The band gaps shown for the following 9 crystals of space group Pmm2 that contain arsenic were obtained by calculation, with PBE as the method and Quantum ESPRESSO as the code. The crystal structures had been relaxed with PBEsol before these calculations. The mean atomic mass is not a result of the calculations. It follows directly from the formula.

\begin{tabular}{lrr}
\hline
crystal & mean atomic mass (u) & band gap (eV) \\
\hline
AlInSbAs & 85 & 0.2 \\
InBSbAs & 81 & 0.0 \\
AlGaIn2As2P2 & 67 & 0.7 \\
MnCrNi2As2 & 62 & 0.0 \\
CrNiAs & 62 & 0.0 \\
Ca2Mg2As2IBr & 61 & 1.1 \\
Al8BiAs7 & 59 & 0.6 \\
Al5GaAs6 & 55 & 1.4 \\
AlGaAsP & 51 & 1.2 \\
\hline
\end{tabular}

The crystals CrNiAs and Ca2Mg2As2IBr have nearly the same mean atomic mass (62 u and 61 u), but clearly different values of the band gap: 0.0 eV and 1.1 eV. In most cases, a crystal whose mean atomic mass is higher has a smaller band gap. The trend does not hold for AlInSbAs and MnCrNi2As2. Although AlInSbAs has a higher mean atomic mass (85 u versus 62 u), its band gap is larger, at 0.2 eV compared with 0.0 eV. The mean band gap is 1.1 eV among the 3 crystals that contain gallium and 0.3 eV among those that do not.